**Formation energy and net spin moment per atom outside the frozen 4f shells of crystals that contain cobalt**

The table lists formation energy and net spin moment per atom outside the frozen 4f shells for 8 crystals that contain cobalt, calculated with PBE in VASP.

| crystal | structure | formation energy (eV/atom) | net moment per atom, without frozen 4f (μB) |
|---|---|---|---|
| PrCoB4 | Pbam | -0.41 | 0.00 |
| Tm3Al6Co2 | Pmmn | -0.38 | 0.00 |
| TmCo3Ge | P4/nmm | -0.26 | 0.00 |
| TbGa2In2Co | Cmcm | -0.28 | 0.00 |
| Dy8AlGa2Co | Cmc2_1 | -0.37 | 0.00 |
| Tb4CoP | P4/mcc | -0.48 | 0.03 |
| TmCo2As2 | P4/nmm | -0.69 | 0.11 |
| ErTmCo2As2 | P6_3/mmc | -0.84 | 0.15 |

Where the net spin moment per atom outside the frozen 4f shells is larger, the formation energy is usually lower. Of all crystals here, TmCo3Ge has the highest formation energy and ErTmCo2As2 the lowest.